We calculated band gaps for 12 crystals that contain oxygen. The runs used r2SCAN in VASP 6.6.1. Results are in the table. The input structures had already been relaxed using PBE. Note on the mass column: it is taken from the formula and was not calculated.

```json
[
  {"crystal": "Zn5CdO6 (Cm)", "band gap (eV)": 0.848, "mean atomic mass (u)": 44.61},
  {"crystal": "YAlO3 (Imma)", "band gap (eV)": 4.965, "mean atomic mass (u)": 32.78},
  {"crystal": "Gd2O3 (P-3m1)", "band gap (eV)": 4.105, "mean atomic mass (u)": 72.50},
  {"crystal": "TiMn2BiO6 (R3)", "band gap (eV)": 0.000, "mean atomic mass (u)": 46.27},
  {"crystal": "Hf2NbWO8 (P1)", "band gap (eV)": 0.000, "mean atomic mass (u)": 63.48},
  {"crystal": "Ca2TaBiO6 (I4/m)", "band gap (eV)": 2.872, "mean atomic mass (u)": 56.61},
  {"crystal": "SrHf2PbO6 (P4/mmm)", "band gap (eV)": 3.537, "mean atomic mass (u)": 74.78},
  {"crystal": "Ba4SnPbO8 (P2/m)", "band gap (eV)": 1.641, "mean atomic mass (u)": 71.66},
  {"crystal": "TaBrO2 (P4/mmm)", "band gap (eV)": 1.624, "mean atomic mass (u)": 73.21},
  {"crystal": "LiV2O4 (spinel)", "band gap (eV)": 0.000, "mean atomic mass (u)": 24.69},
  {"crystal": "BaCaYSbO6 (F-43m)", "band gap (eV)": 4.179, "mean atomic mass (u)": 48.41},
  {"crystal": "Na6IClO2 (P4/mmm)", "band gap (eV)": 2.545, "mean atomic mass (u)": 33.23}
]
```

Compare YAlO3 and Na6IClO2. Mean atomic mass: 32.78 u and 33.23 u, almost equal. Band gap: 4.965 eV and 2.545 eV, clearly apart. Knowing the mean atomic mass of a crystal in this table does not help predict its band gap.